For 6 crystals of space group Imma that contain cadmium, the lattice parameter b, density and lattice parameter a were calculated with PET-OMat-S using UPET 0.3.1. The results are collected in the following table. The mean atomic mass listed in the table is not a calculated result. It follows directly from the chemical formula.

```
crystal   b (Å)  density (g/cm³)  mean atomic mass (u)  a (Å)
CrAlCdS4   7.34            3.846                  45.7  7.275
AlInCdO4   6.43            6.010                  45.5  6.096
GaInCdO4   6.50            6.483                  51.6  6.287
Cd2SnO4    6.57            6.590                  58.2  6.547
CdPb3Te4   6.51            7.617                 155.6  6.512
HfZnCd     5.54           10.408                 118.8  5.380
```

CrAlCdS4 shows the largest lattice parameter a, 7.275 Å, whereas HfZnCd shows the smallest, 5.380 Å. If the crystals are arranged by lattice parameter b, they are at the same time arranged by lattice parameter a, with no exceptions.